We ran LAK calculations in VASP for 8 films with (001) faces. The table shows the resulting ionisation energy and minimum direct gap. The structures were relaxed beforehand with PBEsol.

| crystal | crystal structure | film | ionisation energy (eV) | minimum direct gap (eV) |
|---|---|---|---|---|
| NaAsBrF5(001) | – | 8 Å, Br at the surface | 7.8 | 3.75 |
| TiGe2O6(001) | C2 | 5.8 Å | 7.5 | 3.19 |
| CdSnO3(001) | C2/m | 21.1 Å | 7.3 | 1.50 |
| RbHfAgTe3(001) | P2_1/m | 10.0 Å | 5.1 | 1.10 |
| ZrO2(001) | P4_2/mnm | 4.9 Å | 5.0 | 3.07 |
| NbSeBr(001) | F-43m | 10.3 Å | 4.8 | 0.61 |
| ScAlN2(001) | I4_1/amd | 6.3 Å | 4.0 | 1.86 |
| YInN2(001) | I4_1/amd | 9.3 Å | 3.8 | 0.63 |

Where the minimum direct gap is larger, the ionisation energy is usually higher too. ZrO2(001) and CdSnO3(001) break the trend. With 3.07 eV, the minimum direct gap of ZrO2(001) is larger than the 1.50 eV of CdSnO3(001). The ionisation energy of ZrO2(001) is lower, though: 5.0 eV against 7.3 eV. The minimum direct gap is largest for NaAsBrF5(001), with 3.75 eV, and smallest for NbSeBr(001), with 0.61 eV.